Listed below are 9 point defects in crystals that contain vanadium together with their maximum atomic spin moment and distance to the site's neighbours. Each value is the result of a PBE+D3(BJ) calculation performed in the unnamed plane-wave code.

| crystal | crystal structure | defect | max. spin moment of an atom (μB) | mean distance to neighbours (Å) |
|---|---|---|---|---|
| VPtTe2Se2 | Pm | As-doped, cell of 24 atoms | 1.050 | 2.5650 |
| V2O5 | Pmmn | 12.5% Sn | 0.765 | 2.0469 |
| V2TeSeS2 | P3m1 | 25% In | 0.764 | 2.9857 |
| ZrVS4 | P-6m2 | As-doped, +1% biaxial strain in the (0001) plane, cell of 24 atoms | 0.706 | 2.7808 |
| VWSe2S2 | P3m1 | Sb-doped, cell of 24 atoms | 0.619 | 2.6236 |
| VWSeS3 | P3m1 | 11.1% Cl | 0.584 | 2.4034 |
| ScVSe2S2 | P3m1 | N-doped, cell of 24 atoms | 0.353 | 1.9589 |
| VMoS4 | P-6m2 | I-doped, cell of 24 atoms | 0.265 | 2.7299 |
| VMo3S8 | Imm2 | Nb-doped, cell of 24 atoms | 0.189 | 2.4279 |

The distance to the site's neighbours and the maximum atomic spin moment do not appear to be related in any systematic way here. VWSeS3 with 11.1% Cl and Nb-doped VMo3S8 have nearly the same distance to the site's neighbours (2.4034 Å and 2.4279 Å), yet their maximum atomic spin moments differ clearly, at 0.584 μB and 0.189 μB.